## Work function, mean nearest-neighbour distance and surface energy of films with (001) faces that contain ruthenium

The table lists the work function, mean nearest-neighbour distance and surface energy of 9 films with (001) faces that contain ruthenium. All values were calculated with PBE in Quantum ESPRESSO.

```
crystal       crystal structure    film  work function (eV)  mean nearest-neighbour distance (Å)  surface energy (J/m²)
Ba2RuO4(001)             I4/mmm  20.4 Å                 2.0                                2.239                  0.364
RuO2(001)                rutile   4.7 Å                 4.5                                1.878                  1.965
Ru2SiGe(001)               P2_1  14.5 Å                 4.5                                2.415                  2.109
RhRu3(001)                 Cmcm   4.3 Å                 5.0                                2.532                  2.418
Co5Ru(001)                 P2/m   6.2 Å                 5.0                                2.503                  2.251
RuP4(001)                   P-1   4.7 Å                 4.8                                2.238                  1.335
Ru(001)                     fcc   3.8 Å                 4.7                                2.517                  2.924
RuSi(001)                 P2_13   9.5 Å                 4.6                                2.415                  2.108
In3Ru(001)             P4_2/mnm  11.1 Å                 4.2                                2.702                  1.248
```

At the top of the range in surface energy stands Ru(001), with 2.924 J/m². At the bottom stands Ba2RuO4(001), with 0.364 J/m². When the crystals are compared, a higher surface energy is usually matched by a larger work function. Ru2SiGe(001) is an exception. Its surface energy is higher than that of RuP4(001) (2.109 J/m² against 1.335 J/m²). Yet its work function, 4.5 eV, is smaller than that of RuP4(001), 4.8 eV.